The band gap, elastic constant C44 and elastic constant C33 of crystals that contain lead

Listed below are 6 crystals that contain lead together with their band gap, elastic constant C44 and elastic constant C33, as calculated with PBE using VASP. Band gaps calculated with PBE are usually smaller than measured ones. Not all of these crystals are necessarily accessible in practice. The calculations do not address this, and some exist only on paper.

| crystal | structure | band gap (eV) | C44 (GPa) | C33 (GPa) |
|---|---|---|---|---|
| SnPb2SeS2 | P3m1 | 0.1 | 23.9 | 54.1 |
| TiPbSeO2 | P4/mmm | 0.0 | 26.1 | 142.1 |
| Ca2ZrPbO6 | P4/mmm | 1.8 | 49.1 | 269.3 |
| CaPbS2 | P4/mmm | 0.8 | 22.0 | 125.2 |
| YPbPS | P4/mmm | 0.0 | 25.8 | 154.2 |
| Pb2SeS | P3m1 | 1.3 | 11.6 | 49.1 |

Here the band gap varies without clear regard to the elastic constant C44.